# Results for crystals with the rock-salt structure that contain nitrogen: lattice parameter a, shear modulus, density and elastic constant C44

For 6 crystals with the rock-salt structure that contain nitrogen, I calculated the lattice parameter a, shear modulus, density and elastic constant C44 with PBEsol as implemented in VASP 6.6.1. The results are collected in the following table.

| crystal | a (Å) | shear modulus (GPa) | density (g/cm³) | C44 (GPa) |
|---|---|---|---|---|
| AlN | 4.045 | 228.4 | 4.11 | 311 |
| ScN | 4.473 | 165.9 | 4.38 | 170 |
| YN | 4.855 | 128.8 | 5.97 | 126 |
| BN | 3.484 | 342.6 | 3.90 | 635 |
| LaN | 5.248 | 69.3 | 7.03 | 70 |
| MnN | 4.043 | 158.7 | 6.93 | 143 |

The density ranges from 3.90 g/cm³ for BN to 7.03 g/cm³ for LaN. The density and the elastic constant C44 mostly move in opposite directions in this table: a higher density usually goes with a lower elastic constant C44. For MnN and YN, the trend is reversed: MnN has the higher density of the two (6.93 g/cm³ and 5.97 g/cm³), but the elastic constant C44 of MnN (143 GPa) is higher than that of YN (126 GPa). Replacing one element by the elements below it in the same group raises the density at every step, as the series ScN 4.38 g/cm³, YN 5.97 g/cm³, LaN 7.03 g/cm³ shows.